Crystals of space group Cm: effective electron mass, formation energy and minimum direct gap

The table lists effective electron mass, formation energy and minimum direct gap for 14 crystals of space group Cm. All values were calculated with r2SCAN in VASP 6.6.1.

```
crystal	electron mass (mₑ)	formation energy (eV/atom)	minimum direct gap (eV)
Al2GaInSb2P2	0.22	-0.31	0.344
Al4GaSb4As	0.23	-0.31	1.172
InBi3Te5Se	0.27	-0.31	0.978
AlGa2In3As6	0.04	-0.43	0.466
In4Te5S	0.14	-0.48	0.970
Ga3InN4	0.14	-0.49	1.389
Zn5HgSe2S4	0.15	-0.79	1.371
Y3Sc2Ga3N8	0.63	-1.35	1.837
Ta3SbN4O4	1.65	-1.72	2.840
WSnO5	1.69	-1.96	2.573
Ba4Y2ScInSe10	0.54	-2.08	1.893
MgVSbO6	3.40	-2.23	2.137
ScIn3O6	0.27	-2.29	2.596
LaLu3Y2O9	1.09	-3.82	4.364
```

Crystals with a larger minimum direct gap mostly have a larger effective electron mass as well. The trend does not hold for Ga3InN4 and InBi3Te5Se. Although the minimum direct gap of Ga3InN4 is larger (1.389 eV versus 0.978 eV), its effective electron mass is smaller (0.14 mₑ versus 0.27 mₑ). WSnO5 and ScIn3O6 have nearly the same minimum direct gap, 2.573 eV and 2.596 eV, but clearly different effective electron masses, 1.69 mₑ and 0.27 mₑ.